VASP calculations at the PBE level were carried out for 14 crystals of three elements, and the resulting density and volume per atom are tabulated below. No calculation is required for the mean atomic mass, which is determined by the formula.

| crystal | structure | density (g/cm³) | mean atomic mass (u) | volume per atom (Å³) |
|---|---|---|---|---|
| InWTe3 | R32 | 7.4 | 136 | 30.45 |
| Nd3Si2I | P4/mmm | 6.0 | 103 | 28.38 |
| NbMo3Te8 | P-3m1 | 7.0 | 117 | 27.86 |
| AgPtTe2 | I-4m2 | 8.8 | 140 | 26.19 |
| TiMoSe4 | P2/m | 5.5 | 77 | 23.10 |
| Li2ICl | P4/mmm | 3.2 | 44 | 22.58 |
| MgPtS3 | cubic perovskite | 4.9 | 63 | 21.51 |
| Tb2GeO | I4_1/amd | 8.4 | 102 | 20.08 |
| TaCl2F | Cmmm | 6.0 | 68 | 18.62 |
| Si3B3I | Pm-3m | 3.4 | 35 | 16.83 |
| Mg4BrO3 | P-43m | 3.0 | 28 | 15.66 |
| W2O3F3 | Pmm2 | 6.4 | 59 | 15.28 |
| Zr2PdO6 | Fm-3m | 6.7 | 43 | 10.59 |
| ZnCuH3 | cubic perovskite | 5.0 | 26 | 8.76 |

The highest density in the table is found for AgPtTe2 (8.8 g/cm³), the lowest for Mg4BrO3 (3.0 g/cm³). The density is mostly higher where the mean atomic mass is higher. An exception is formed by TiMoSe4 and Zr2PdO6: the mean atomic mass of TiMoSe4 (77 u) is higher than that of Zr2PdO6 (43 u), yet its density (5.5 g/cm³) is lower than that of Zr2PdO6 (6.7 g/cm³). Although the atoms of TiMoSe4 are heavier on average than those of Zr2PdO6, the density of TiMoSe4 is lower. More room is taken up per atom in TiMoSe4, 23.10 Å³ compared with 10.59 Å³, and density is the mean atomic mass divided by the volume per atom. The mean atomic mass of Nd3Si2I (103 u) is nearly the same as that of Tb2GeO (102 u), but the density differs clearly: 6.0 g/cm³ against 8.4 g/cm³.